# Computed density, elastic constant C11 and minimum optical phonon frequency for crystals that contain nickel

The table holds 15 crystals that contain nickel with their density, elastic constant C11 and minimum optical phonon frequency, all calculated with MACE-MPA-0 using MACE.

\begin{tabular}{lrrrr}
\hline
crystal & structure & density (g/cm³) & C11 (GPa) & min. optical phonon at Γ (cm⁻¹) \\
\hline
CoNiRu & I4mm & 10.072 & 387.82 & 144.7 \\
MnFe4CoNi2 & P4/mmm & 8.194 & 293.51 & -47.4 \\
Ni8Si7Ge & R3 & 6.712 & 271.55 & 125.6 \\
HfCoNiSi2 & I-4m2 & 8.628 & 265.83 & 105.4 \\
Ta3Ni3SiGe2 & P-6 & 11.735 & 265.14 & 75.4 \\
NiSiBi2O6 & R3 & 8.598 & 244.76 & 88.0 \\
NbAl5Ni4 & P4/mmm & 5.959 & 226.21 & 86.3 \\
Mn2FeNi4Pt & P4mm & 10.254 & 206.65 & 103.5 \\
La2Al8Ni & P4/mmm & 4.178 & 144.49 & 62.8 \\
YVNi2Sn2 & R3m & 7.027 & 143.93 & 75.5 \\
SrTiNiAs2 & I-4m2 & 5.554 & 125.65 & 83.5 \\
NiReAs & half-Heusler & 11.687 & 123.73 & 75.7 \\
NiIrSn4 & P4/mmm & 9.413 & 121.83 & 70.3 \\
InNiCu & I4mm & 9.061 & 119.32 & 137.7 \\
AlCdNiCu & F-43m & 7.584 & 90.45 & 121.9 \\
\hline
\end{tabular}

Of all rows, Ta3Ni3SiGe2 shows the highest density, at 11.735 g/cm³. The lowest density belongs to La2Al8Ni, at 4.178 g/cm³. I checked whether the minimum optical phonon frequency tracks the density, and in this set it does not in any clear way. Negative values in this phonon table are imaginary frequencies. If a structure has one, I take it that the structure is not stable as it stands here.